## Crystals of space group R-3m that contain rhodium: density, lattice parameter c and volume per atom

For 6 crystals of space group R-3m that contain rhodium, density, lattice parameter c and volume per atom were calculated with PBE using SIESTA. The results are given below. The column for mean atomic mass is computed from the formula alone.

| crystal | density (g/cm³) | c (Å) | volume per atom (Å³) | mean atomic mass (u) |
|---|---|---|---|---|
| CuRhO2 | 6.81 | 17.250 | 12.096 | 50 |
| Al2Cu5Rh | 7.73 | 20.577 | 12.752 | 59 |
| RhAgO2 | 7.61 | 18.989 | 13.237 | 61 |
| RhRu | 12.14 | 13.274 | 13.946 | 102 |
| PtRh | 16.70 | 13.483 | 14.816 | 149 |
| RhMo | 11.08 | 13.591 | 14.904 | 99 |

Al2Cu5Rh has the largest lattice parameter c, at 20.577 Å. RhRu has the smallest, at 13.274 Å. A higher mean atomic mass mostly goes with a smaller lattice parameter c in this table. Compared with CuRhO2, Al2Cu5Rh has a higher mean atomic mass (59 u against 50 u) but a larger lattice parameter c (20.577 Å against 17.250 Å), contrary to the tendency.